For 8 crystals of space group P1 we calculated the volume per atom and minimum direct gap with rev-vdW-DF2, using VASP. The results are collected in the table below. The column for mean atomic mass requires no calculation, since it is fixed by the formula of each crystal.

```json
[
  {"crystal": "H2SO3", "volume per atom (Å³)": 10.85, "minimum direct gap (eV)": 5.36, "mean atomic mass (u)": 13.7},
  {"crystal": "H2SeO3", "volume per atom (Å³)": 10.94, "minimum direct gap (eV)": 4.38, "mean atomic mass (u)": 21.5},
  {"crystal": "TeH2O3", "volume per atom (Å³)": 10.92, "minimum direct gap (eV)": 3.52, "mean atomic mass (u)": 29.6},
  {"crystal": "P8Se11O", "volume per atom (Å³)": 23.63, "minimum direct gap (eV)": 1.65, "mean atomic mass (u)": 56.6},
  {"crystal": "P8Se11S", "volume per atom (Å³)": 24.06, "minimum direct gap (eV)": 1.64, "mean atomic mass (u)": 57.4},
  {"crystal": "P8TeSe11", "volume per atom (Å³)": 24.92, "minimum direct gap (eV)": 1.36, "mean atomic mass (u)": 62.2},
  {"crystal": "Ge5Sn3Se8", "volume per atom (Å³)": 25.09, "minimum direct gap (eV)": 0.84, "mean atomic mass (u)": 84.4},
  {"crystal": "AlIn2Se3", "volume per atom (Å³)": 28.18, "minimum direct gap (eV)": 0.69, "mean atomic mass (u)": 82.3}
]
```

A larger minimum direct gap is, on the whole, accompanied by a smaller volume per atom. H2SeO3 and TeH2O3 depart from this pattern: with 4.38 eV against 3.52 eV, H2SeO3 has the larger minimum direct gap, yet its volume per atom of 10.94 Å³ is larger than the 10.92 Å³ found for TeH2O3. H2SO3 shows the largest minimum direct gap (5.36 eV) and AlIn2Se3 the smallest (0.69 eV).